### Table of density of states near the Fermi level, work function and maximum atomic spin moment for films that contain cobalt

For 8 films that contain cobalt I calculated the density of states near the Fermi level, work function and maximum atomic spin moment with LDA in VASP. The results are in the table that follows. Structural relaxation was done separately, with PBEsol, before the calculations reported here.

```
crystal	crystal structure	film	DOS within 0.2 eV of the Fermi level (states/eV per atom)	work function (eV)	max. spin moment of an atom (μB)
CoNi(11-20)	WC type	4.9 Å	1.6	4.79	1.85
CrCo2Si(110)	Heusler	5.9 Å	1.4	5.02	2.32
Co2C(100)	Pnnm	4.3 Å	1.3	5.09	0.75
AlCoCu(110)	half-Heusler	5.8 Å	1.1	4.89	1.05
AlCo(001)	P2_13	6.8 Å	1.1	4.72	0.78
Al2Co(11-20)	CdI2 type	6.9 Å	0.9	4.33	0.92
CaCo2As2(101)	I4/mmm	7.4 Å	0.6	4.72	0.00
Al2CoAg(110)	P4/mmm	8.1 Å	0.5	4.96	0.00
```

Crystals with a larger maximum atomic spin moment tend to have a higher density of states near the Fermi level as well, though not in every case. Not every crystal fits. Compared with Co2C(100), Al2Co(11-20) has a larger maximum atomic spin moment (0.92 μB versus 0.75 μB) but a lower density of states near the Fermi level (0.9 states/eV per atom versus 1.3 states/eV per atom).